The table below lists the mean nearest-neighbour distance and bulk modulus of 10 crystals of three elements, all calculated with PBEsol in VASP 6.6.1.

```
crystal,mean nearest-neighbour distance (Å),bulk modulus (GPa)
CaPbF4 (R-3m),2.3867,81.1
Al8SbAs7 (Pm),2.4695,69.2
SrCaO2 (P-3m1),2.4717,103.0
CoNiRu (P3m1),2.4821,255.5
GaIn3As4 (P3m1),2.5675,58.2
Cd4TeSe3 (Cm),2.6604,48.6
SrCaGa8 (Cmmm),2.6845,58.7
Sr2NCl (R-3m),2.7214,53.3
LiAgTe (half-Heusler),2.8152,45.5
K2AgP (Cmcm),2.8734,25.2
```

In most cases, a crystal whose bulk modulus is higher has a smaller mean nearest-neighbour distance. Not every pair follows this. The mean nearest-neighbour distance of CoNiRu (2.4821 Å) is larger than that of CaPbF4 (2.3867 Å), even though CoNiRu has a higher bulk modulus, 255.5 GPa against 81.1 GPa.